## Computed distance to the site's neighbours and change in volume per atom for a set of point defects in crystals that contain nitrogen

For 17 point defects in crystals that contain nitrogen, the distance to the site's neighbours and change in volume per atom listed here were obtained from calculations with SevenNet-l3i5, carried out in SevenNet.

<table>
<tr><th>crystal</th><th>crystal structure</th><th>defect</th><th>mean distance to neighbours (Å)</th><th>change in volume (%)</th></tr>
<tr><td>TaMoN</td><td>P4/nmm</td><td>25% As</td><td>2.832</td><td>22.626</td></tr>
<tr><td>ZrTiVN3</td><td>P-3m1</td><td>16.7% S</td><td>2.613</td><td>8.489</td></tr>
<tr><td>HfTi2NbN4</td><td>P3m1</td><td>Bi-doped, cell of 32 atoms</td><td>2.409</td><td>4.328</td></tr>
<tr><td>LiZnN</td><td>half-Heusler</td><td>Hg-doped, cell of 48 atoms</td><td>2.394</td><td>4.289</td></tr>
<tr><td>Ge2N2O</td><td>Cmc2_1</td><td>P-doped, cell of 30 atoms</td><td>2.239</td><td>2.197</td></tr>
<tr><td>Ga3InN4</td><td>P-43m</td><td>Eu-doped, cell of 32 atoms</td><td>2.280</td><td>1.885</td></tr>
<tr><td>ZrHf5N6</td><td>P2/m</td><td>16.7% C</td><td>2.272</td><td>1.282</td></tr>
<tr><td>ZnGeN2</td><td>R3m</td><td>C-doped, −0.8% biaxial strain in the (0001) plane, cell of 28 atoms</td><td>1.941</td><td>0.508</td></tr>
<tr><td>GaAlN2</td><td>R-3m</td><td>7.14% C</td><td>2.065</td><td>0.335</td></tr>
<tr><td>Hf2TiN3</td><td>I4/mmm</td><td>Zr-doped, cell of 30 atoms</td><td>2.266</td><td>0.295</td></tr>
<tr><td>Hf3N4</td><td>I-43d</td><td>F-doped, cell of 28 atoms</td><td>2.514</td><td>0.271</td></tr>
<tr><td>GaN</td><td>zinc blende</td><td>C-doped, cell of 32 atoms</td><td>1.945</td><td>0.248</td></tr>
<tr><td>ZrHfN2</td><td>P-6m2</td><td>Na-doped, cell of 36 atoms</td><td>2.363</td><td>0.198</td></tr>
<tr><td>Hf3ZnN</td><td>Cmcm</td><td>O-doped, cell of 30 atoms</td><td>2.292</td><td>0.059</td></tr>
<tr><td>Sc8ZrN6</td><td>R-3</td><td>5.56% O</td><td>2.278</td><td>-0.195</td></tr>
<tr><td>Ca3SbN</td><td>Pm-3m</td><td>As-doped, cell of 35 atoms</td><td>3.405</td><td>-0.852</td></tr>
<tr><td>Sc3InN4</td><td>C2/m</td><td>Si-doped, cell of 32 atoms</td><td>2.072</td><td>-2.308</td></tr>
</table>

Comparison of the change in volume per atom with the distance to the site's neighbours reveals no consistent tendency in either direction. The distance to the site's neighbours ranges from 1.941 Å for C-doped ZnGeN2 to 3.405 Å for As-doped Ca3SbN.